What follows is a table of heat capacity at 300 K, transverse speed of sound and Fermi velocity for 6 crystals that contain aluminium, all of it calculated with PBEsol in Quantum ESPRESSO.

| crystal | isobaric heat capacity at 300 K (J/(K·mol of atoms)) | transverse speed of sound (km/s) | mean Fermi velocity (×10⁵ m/s) |
|---|---|---|---|
| Al2Cu (Immm) | 24 | 2.65 | 10.84 |
| HfAl3 (I4/mmm) | 23 | 3.76 | 6.49 |
| Al2CuAg (P2/m) | 24 | 2.38 | 8.68 |
| Al2AsP (R-3m) | 24 | 3.55 | 7.24 |
| Al2NiCu (Heusler) | 23 | 3.31 | 10.34 |
| LiAl2Rh (Heusler) | 22 | 3.55 | 8.22 |

- The highest Fermi velocity in the table belongs to Al2Cu, at 10.84 ×10⁵ m/s, and the lowest to HfAl3, at 6.49 ×10⁵ m/s.
- The Fermi velocity and the transverse speed of sound largely move against each other: the higher the one, the lower the other, as a rule.
- The tendency does not hold for Al2Cu compared with Al2CuAg. Although the Fermi velocity of Al2Cu is higher (10.84 ×10⁵ m/s against 8.68 ×10⁵ m/s), its transverse speed of sound, 2.65 km/s, is higher than the 2.38 km/s of Al2CuAg.
- On average, the Fermi velocity is 9.95 ×10⁵ m/s for the 3 crystals that contain copper and 7.32 ×10⁵ m/s for the rest.